## The elastic constant C12, shear modulus and Poisson's ratio of crystals of space group R-3m from calculation

For 9 crystals of space group R-3m, the elastic constant C12, shear modulus and Poisson's ratio were computed with MACE using MACE-MPA-0. The values are collected in the table below.

| crystal | C12 (GPa) | shear modulus (GPa) | Poisson's ratio |
|---|---|---|---|
| Cd3BiO8 | 12 | 14.18 | 0.2612 |
| NaPd2O3 | 48 | 14.74 | 0.3646 |
| LaTlTe2 | 17 | 15.39 | 0.2763 |
| Co2Au3 | 139 | 39.95 | 0.3786 |
| SiGe | 48 | 47.05 | 0.2500 |
| RbLi6BiO6 | 62 | 52.74 | 0.2530 |
| Pt3Ru2 | 203 | 102.28 | 0.3369 |
| Sc2Al2InN5 | 159 | 110.81 | 0.2761 |
| Hf5C4N | 153 | 196.48 | 0.2149 |

Crystals with a higher elastic constant C12 tend to have a higher shear modulus as well. Counter to this trend, the elastic constant C12 of Pt3Ru2 (203 GPa) is higher than that of Hf5C4N (153 GPa), and yet the shear modulus of Pt3Ru2 (102.28 GPa) is lower than that of Hf5C4N (196.48 GPa). At the upper end of the elastic constant C12 values stands Pt3Ru2 with 203 GPa. The lower end is held by Cd3BiO8, with 12 GPa. The 3 crystals that contain oxygen have a mean elastic constant C12 of 41 GPa, compared with 120 GPa for the rest.